### Band gap and electronic permittivity for a set of crystals of three elements

The table below lists the calculated band gap and electronic permittivity of 13 crystals of three elements. All values were obtained with HLE16 in VASP. The geometries were taken from an earlier relaxation with r2SCAN.

```
crystal,structure,band gap (eV),electronic relative permittivity
SiC2N4,Pn-3m,4.83,2.33
Mg3ZnS4,P-43m,4.47,3.50
Hf3SnO8,P2,3.92,4.27
Mg3SeS2,Cmcm,3.77,4.82
HfSnO4,Pnc2,3.51,4.14
LuTaO4,Cmc2_1,3.46,4.39
HfSn3O8,P2,2.76,4.03
LaTaO4,Cmc2_1,1.94,5.62
Ca2MgN2,Cc,1.89,5.45
ZnGeP2,I-42d,1.82,9.02
CaMg5N4,C2,1.73,5.37
Ca3Mg3N4,C2,1.59,5.55
Ba2HfS4,I4/mmm,1.11,5.70
```

There is a general tendency for the electronic permittivity to be lower in crystals whose band gap is larger. Not every pair follows the rule. For Mg3SeS2 the band gap is 3.77 eV and for HfSn3O8 it is 2.76 eV, yet the electronic permittivity of Mg3SeS2 (4.82) is higher than that of HfSn3O8 (4.03).